**Gap between filled and empty levels, distance to the site's neighbours and substitution energy across selenium-doped crystals**

For each of 8 selenium-doped crystals, we calculated the gap between filled and empty levels, distance to the site's neighbours and substitution energy with r2SCAN+D3(BJ)-ATM, using the unnamed plane-wave code.

```
crystal       crystal structure                      defect  gap between filled and empty levels (eV)  mean distance to neighbours (Å)  substitution energy (eV)
Bi2Te3                     R-3m  Se-doped, cell of 35 atoms                                       0.7                           3.1624                      -0.3
Ga6In2Sb3As5               P3m1  Se-doped, cell of 48 atoms                                       0.0                           2.6514                      -0.8
Ga4SnSb2Te                I-42m  Se-doped, cell of 32 atoms                                       0.4                           2.6069                      -0.3
Ta2O5                      Cmmm  Se-doped, cell of 42 atoms                                       1.9                           2.5734                       4.8
TiO2                       Pnma  Se-doped, cell of 24 atoms                                       1.7                           2.4562                       5.0
LiTaO3                      R3c  Se-doped, cell of 40 atoms                                       2.3                           2.4314                       5.9
KNbO3                      P4mm  Se-doped, cell of 40 atoms                                       1.0                           2.4135                       5.5
SiO2                   P4_2/mnm  Se-doped, cell of 24 atoms                                       3.3                           1.9581                       9.7
```

There is a general trend for the distance to the site's neighbours to fall as the substitution energy rises, although it does not hold for every crystal. The rule does not hold for every pair. Although Se-doped Bi2Te3 has the higher substitution energy (-0.3 eV, compared with -0.8 eV for Se-doped Ga6In2Sb3As5), its distance to the site's neighbours of 3.1624 Å is larger than the 2.6514 Å of Se-doped Ga6In2Sb3As5. Among the crystals that contain oxygen, 5 in number, the mean distance to the site's neighbours is 2.3665 Å, against 2.8069 Å among the others.